Crystals of two elements: formation energy and shear modulus

This page gathers formation energy and shear modulus for 9 crystals of two elements. None of these numbers are measured. They come from PW91 calculations run in VASP 6.6.1.

\begin{tabular}{lrrr}
\hline
crystal & structure & formation energy (eV/atom) & shear modulus (GPa) \\
\hline
SiGe & wurtzite & 0.05 & 53 \\
TiRu & CsCl type & -0.76 & 106 \\
SiC & NiAs type & 0.54 & 155 \\
Bi5Sb3 & R3m & 0.00 & 17 \\
GaRu & CsCl type & -0.26 & 89 \\
AlCo & CsCl type & -0.63 & 108 \\
SiGe & zinc blende & 0.04 & 55 \\
Nb3W & P4/mmm & -0.02 & 39 \\
SiGe & NiAs type & 0.37 & 26 \\
\hline
\end{tabular}

Knowing the shear modulus of one of these crystals tells you little about its formation energy. Among these crystals, SiC has the highest shear modulus (155 GPa) and Bi5Sb3 the lowest (17 GPa). Averaged over the 3 crystals that contain germanium, the shear modulus is 45 GPa, compared with 86 GPa for the rest.